The table lists the volume per atom and density of 8 crystals that contain yttrium, calculated with PET-MAD-S 1.6 in UPET 0.3.1.

| crystal | structure | volume per atom (Å³) | density (g/cm³) |
|---|---|---|---|
| Y3Sc4N7 | R3m | 12.731 | 5.07 |
| YInB2N4 | P2/m | 13.292 | 4.39 |
| Y6ScAlN8 | P2/m | 13.524 | 5.51 |
| LaYO3 | cubic perovskite | 15.653 | 5.85 |
| Y3Ge2F | P-4m2 | 23.840 | 5.00 |
| LuYCl2F4 | I4/mmm | 24.108 | 3.54 |
| NaYSe2 | R-3m | 25.573 | 4.38 |
| Y2In | P6_3/mmc | 28.210 | 5.74 |

Looking at the density column, the highest value belongs to LaYO3 (5.85 g/cm³) and the lowest to LuYCl2F4 (3.54 g/cm³). Sorting by volume per atom does not bring the density into any recognisable order for this set.

Density is the mean atomic mass divided by the volume per atom. With the mass in u and the volume in Å³, multiplying by 1.6605 gives the density in g/cm³. With almost equal volume per atom, 13.292 Å³ for YInB2N4 and 13.524 Å³ for Y6ScAlN8, the two crystals still differ clearly in density, 4.39 g/cm³ against 5.51 g/cm³.